Below you will find 7 films with (010) faces. Their electron affinity, ionisation energy and band gap were computed with optB88-vdW in CP2K. Structure relaxation was done beforehand, using r2SCAN.

| crystal | crystal structure | film | electron affinity (eV) | ionisation energy (eV) | band gap (eV) |
|---|---|---|---|---|---|
| Sr3P4(010) | Fdd2 | 12.9 Å | 2.5 | 3.5 | 0.956 |
| YScInN3(010) | Imm2 | 9.4 Å | 2.9 | 4.2 | 1.272 |
| AlGa3As2P2(010) | Cm | 3.9 Å | 3.9 | 5.7 | 1.853 |
| Zn3SeS2(010) | Imm2 | 17.3 Å | 4.1 | 6.0 | 1.831 |
| Al4GaAs5(010) | Cm | 8.0 Å | 4.2 | 5.5 | 1.279 |
| Ga4InP5(010) | Cm | 5.8 Å | 5.0 | 5.6 | 0.557 |
| Ge2SiN4(010) | P2_1/m | 7.6 Å | 5.0 | 6.1 | 1.015 |

On the whole, a larger electron affinity goes with a higher ionisation energy in this table. Expect some exceptions. The tendency does not hold for Al4GaAs5(010) and AlGa3As2P2(010). The electron affinity of Al4GaAs5(010) is 4.2 eV and that of AlGa3As2P2(010) is 3.9 eV, but the ionisation energy of Al4GaAs5(010) (5.5 eV) is lower than that of AlGa3As2P2(010) (5.7 eV). Ga4InP5(010) is also an exception when compared with Zn3SeS2(010). Its electron affinity is larger, 5.0 eV compared with 4.1 eV, while its ionisation energy is lower, 5.6 eV compared with 6.0 eV.